## Lattice parameter a, density and band gap in a set of crystals of space group Fm-3m that contain oxygen

The table gives calculated lattice parameter a, density and band gap for 9 crystals of space group Fm-3m that contain oxygen. The calculations were done in SIESTA at the PW91 level. The mean atomic mass column is simply worked out from each formula.

| crystal | a (Å) | density (g/cm³) | band gap (eV) | mean atomic mass (u) |
|---|---|---|---|---|
| BaSrHf2O6 | 8.34 | 7.75 | 3.6 | 67.8 |
| Ba2ZrSnO6 | 8.42 | 6.45 | 3.4 | 58.1 |
| BaSrZr2O6 | 8.40 | 5.65 | 3.1 | 50.3 |
| Ba2ScTaO6 | 8.28 | 6.97 | 3.0 | 59.7 |
| Ba2ZrTiO6 | 8.24 | 6.05 | 2.3 | 51.0 |
| SrTi2PbO6 | 7.90 | 6.56 | 1.9 | 48.7 |
| BaSrTi2O6 | 7.97 | 5.47 | 1.8 | 41.7 |
| Ba2TiPbO6 | 8.39 | 7.04 | 0.9 | 62.6 |
| Cs2AuPtO6 | 8.54 | 8.03 | 0.0 | 75.4 |

The density and the band gap do not seem to be connected in any clear way here. If we only looked at the density, Ba2ScTaO6 and Ba2TiPbO6 would seem alike (6.97 g/cm³ and 7.04 g/cm³), but the band gap separates them clearly (3.0 eV against 0.9 eV). We can follow a single element down its group in BaSrTi2O6 1.8 eV, BaSrZr2O6 3.1 eV, BaSrHf2O6 3.6 eV. The band gap increases at each step.